**Calculated c-axis Drude plasma energy, product of resistivity and mean free path and density for crystals that contain nitrogen**

For 13 crystals that contain nitrogen, I calculated c-axis Drude plasma energy, product of resistivity and mean free path and density with r2SCAN in the unnamed plane-wave code, and the table collects them.

```
crystal   structure  c-axis Drude plasma energy (eV)  resistivity × mean free path (×10⁻¹⁶ Ω m²)  density (g/cm³)
V2WCN2         P3m1                              1.1                                      37.937             9.76
Y3N2           R-3m                              1.4                                      22.464             5.29
VWCN            R3m                              2.6                                       9.344            11.09
Ti2VCN2        I4mm                              3.1                                       8.358             5.51
NbMoCN         P3m1                              3.2                                      21.402             8.37
NbVCN           R3m                              3.7                                       9.562             7.06
ZrTi2N3      I4/mmm                              3.9                                       7.894             6.04
TiVCN           R3m                              4.0                                       9.501             5.60
WMoN         I4_1md                              4.7                                       9.066            13.57
Hf2TiCN2       P3m1                              4.9                                      10.230            10.96
ScTiN2         R-3m                              5.6                                       9.736             4.87
ScHfN2         R-3m                              6.8                                      10.440             9.10
Hf2TiN3       P-3m1                              7.0                                       7.938            11.30
```

In this table, c-axis Drude plasma energy and density don't appear to be related in any clear way. WMoN has the highest density here (13.57 g/cm³), and ScTiN2 the lowest (4.87 g/cm³).